## Calculated bulk modulus and longitudinal speed of sound of crystals of three elements

For each of 8 crystals of three elements, the workflow calculated the bulk modulus and longitudinal speed of sound with vdW-DF-cx, using SIESTA. The results are collected in the following table.

```
crystal                bulk modulus (GPa)  longitudinal speed of sound (km/s)
Ta2VMn (P2/m)                         219                                 5.0
HfNiSi (half-Heusler)                 165                                 5.6
Zn2NiCu (Pmmm)                        151                                 4.8
AlGa2Sb3 (I-4m2)                       51                                 4.3
Cd4Te3Se (P-43m)                       47                                 3.3
CsRb3Cl4 (Im-3m)                       24                                 3.4
K5ICl4 (R-3m)                          16                                 3.5
Cs3BrCl2 (Immm)                        14                                 2.5
```

Looking at the bulk modulus column, Ta2VMn stands at the top with 219 GPa, whereas Cs3BrCl2, at 14 GPa, has the lowest bulk modulus of the table. Across the table, crystals with a higher longitudinal speed of sound mostly have a higher bulk modulus as well, although the link is not strict. The comparison between K5ICl4 and Cd4Te3Se departs from this pattern, since K5ICl4 has the higher longitudinal speed of sound, 3.5 km/s against 3.3 km/s, while its bulk modulus is lower, 16 GPa against 47 GPa. If the crystals that contain chlorine are taken separately, their 3 values of bulk modulus average 18 GPa, whereas the others average 127 GPa.